# Crystals of space group Amm2 and their calculated band gap and effective electron mass

The following table gives band gap and effective electron mass for 13 crystals of space group Amm2. The values were obtained from r2SCAN calculations performed with GPAW 26.7.0.

\begin{tabular}{lrr}
\hline
crystal & band gap (eV) & electron mass (mₑ) \\
\hline
Sr3ZrHfTiO9 & 3.1 & 0.8 \\
K3TaNb2B2O12 & 2.7 & 0.6 \\
MgCd3O4 & 0.7 & 0.2 \\
KLaZr2O6 & 3.7 & 0.7 \\
KHf2AsO6 & 3.8 & 1.2 \\
Be3CdSeS3 & 2.0 & 0.4 \\
Sc2AlIn3N6 & 1.7 & 0.2 \\
CrMoO6 & 1.8 & 1.0 \\
BaCaTi2O6 & 2.5 & 0.7 \\
CsK5S6 & 1.8 & 0.5 \\
AlIn3Sb2P2 & 0.4 & 0.1 \\
Sr2HfTiO6 & 3.0 & 1.9 \\
BaZr2PbO6 & 4.0 & 0.7 \\
\hline
\end{tabular}

Band gap and effective electron mass broadly go together in this set, with a larger band gap usually matched by a larger effective electron mass. The tendency does not hold for BaZr2PbO6 and Sr2HfTiO6. Although BaZr2PbO6 has a larger band gap (4.0 eV, against 3.0 eV for Sr2HfTiO6), its effective electron mass of 0.7 mₑ is smaller than the 1.9 mₑ of Sr2HfTiO6. The comparison of K3TaNb2B2O12 with CrMoO6 yields a further exception. Of the two, K3TaNb2B2O12 has the larger band gap, 2.7 eV as opposed to 1.8 eV. Its effective electron mass, however, is smaller: 0.6 mₑ for K3TaNb2B2O12 against 1.0 mₑ for CrMoO6. Of the crystals listed, 3 contain hafnium. Their mean effective electron mass is 1.3 mₑ, while that of the others is 0.5 mₑ. In terms of effective electron mass, Sr2HfTiO6 (1.9 mₑ) and AlIn3Sb2P2 (0.1 mₑ) mark the two ends of the range.